## Survey of minimum direct gap, ionisation energy and electron affinity in films that contain selenium

Listed below are 12 films that contain selenium with their minimum direct gap, ionisation energy and electron affinity. All values were computed with HSE06@PBE using GPAW. All structures had been relaxed with r2SCAN before these calculations.

```
crystal            crystal structure    film  minimum direct gap (eV)  ionisation energy (eV)  electron affinity (eV)
Cd3Te2Se(010)                   Imm2  13.5 Å                     1.73                   5.763                    4.03
GeSn2Te2Se(11-20)               P3m1   8.5 Å                     1.28                   4.979                    3.85
Cd3Se2S(100)                   I-4m2   4.3 Å                     2.73                   6.322                    3.59
LuAgSe2(001)              P2_12_12_1   6.7 Å                     3.58                   6.878                    3.48
Zn3SeS2(010)                    Imm2  11.6 Å                     3.04                   6.506                    3.47
ZnCd2TeSe2(11-20)               P3m1   4.4 Å                     2.78                   6.174                    3.39
Mg3Se2S(10-10)                 P-3m1   9.8 Å                     1.65                   4.982                    3.36
SrMgSe2(110)                  P4/mmm   8.9 Å                     1.80                   5.098                    3.29
Mg3HgSe2S2(11-20)               P3m1   4.1 Å                     3.51                   6.699                    3.19
Zn3TeSeS(100)                   Imm2   4.0 Å                     2.82                   5.806                    2.98
KHgSe(001)                      C2/m  14.5 Å                     1.55                   3.658                    2.26
Sr2SeS(110)                   P4/mmm  15.5 Å                     3.39                   5.222                    1.83
```

The electron affinity and the minimum direct gap show no evident connection here. ZnCd2TeSe2(11-20) and Mg3Se2S(10-10) have nearly the same electron affinity, 3.39 eV and 3.36 eV, but clearly different minimum direct gaps, 2.78 eV and 1.65 eV.